## Calculated volume per atom, maximum atomic spin moment and band gap on the k-point mesh of crystals that contain tantalum

VASP was used with PBE+U to calculate the volume per atom, maximum atomic spin moment and band gap on the k-point mesh of 14 crystals that contain tantalum. The table gives the results. A gap below 0.1 eV counts as zero. The mean atomic mass was worked out from the formula. The calculations did not produce it. Whether all of these crystals can be made is not shown by such calculations. Some have never been more than hypothetical.

| crystal | mean atomic mass (u) | volume per atom (Å³) | max. spin moment of an atom (μB) | gap on the k-point mesh (eV) |
|---|---|---|---|---|
| TaNb3V4O20 (Pm) | 35 | 17.27 | 0.0 | 1.98 |
| Ba3TaCrO7 (I4mm) | 63 | 15.10 | 2.9 | 0.70 |
| CsTa3Mn2O10 (P4/mmm) | 59 | 14.93 | 4.7 | 1.76 |
| K2Ta4Cr2O13 (C2/m) | 53 | 14.83 | 3.7 | 1.31 |
| TaMnTlO4 (P4_322) | 72 | 14.78 | 4.6 | 1.79 |
| SrGd2Ta2O9 (Cmc2_1) | 65 | 14.10 | 6.8 | 2.56 |
| SrTaMnO5 (C2/c) | 50 | 13.98 | 3.8 | 1.20 |
| Sr4TaCoO8 (Cmmm) | 51 | 13.80 | 0.0 | 1.86 |
| Ca2Ta2V2O9 (P-3c1) | 46 | 12.65 | 2.7 | 2.58 |
| TaMnGaO5 (C2/c) | 48 | 12.64 | 4.7 | 3.13 |
| Na2TaMn3O8 (P6_3mc) | 37 | 11.94 | 3.9 | 0.00 |
| MgTa2Ni2O8 (C2/c) | 49 | 11.27 | 1.8 | 3.55 |
| Ta2Ni4O9 (P-3c1) | 49 | 10.88 | 1.8 | 3.67 |
| Li2TaNi3O8 (R-3m) | 36 | 10.60 | 1.4 | 0.00 |

Sorting by the band gap on the k-point mesh does not sort the volume per atom in any clear way.